The table below lists the minimum optical phonon frequency and phonon-limited resistivity at 300 K of 9 crystals that contain copper, calculated with PBEsol in the unnamed code.

```
crystal	structure	min. optical phonon at Γ (cm⁻¹)	resistivity from phonons at 300 K (μΩ cm)
CuRuW2	I4/mmm	84.0	46.3
AlCuMo	Imma	116.1	38.9
TiAl5Cu	P4/mmm	159.4	23.2
TiCuW	P4/nmm	110.8	13.1
Cu4AgSn	F-43m	66.1	11.0
CuPt2	I4/mmm	99.5	10.3
AlCu6Rh	P-6m2	101.0	8.5
Ga2Cu3Ag	P3m1	41.1	7.5
NiCu	R-3m	138.1	3.2
```

When phonon-limited resistivity at 300 K is compared with minimum optical phonon frequency, no clear pattern is found for these crystals. Of the crystals listed, 3 contain aluminium. Their mean minimum optical phonon frequency is 125.5 cm⁻¹, against 89.9 cm⁻¹ for the remainder.